The table lists the maximum atomic spin moment and distance to the site's neighbours of 7 point defects in crystals that contain palladium, calculated with PBEsol in VASP 6.6.1.

| crystal | crystal structure | defect | max. spin moment of an atom (μB) | mean distance to neighbours (Å) |
|---|---|---|---|---|
| MnFeNi3Pd3 | Pmmm | 16.7% Li | 3.65 | 2.6299 |
| FeCoNiPd | Pmmm | 12.5% Cu | 2.88 | 2.5774 |
| Co5Ni4Pd | P3m1 | 8.33% Fe | 2.53 | 2.4804 |
| Co2Pd | CdI2 type | 12.5% Ga, −1% biaxial strain in the (0001) plane | 1.67 | 2.5584 |
| Ni2Pd | Immm | 5.56% Pt | 0.77 | 2.6042 |
| NiPd | P4mm | 16.7% Ag | 0.72 | 2.7008 |
| BaPd2As2 | I4/mmm | Co-doped, cell of 25 atoms | 0.59 | 2.3649 |

For these crystals, the distance to the site's neighbours and the maximum atomic spin moment appear unrelated.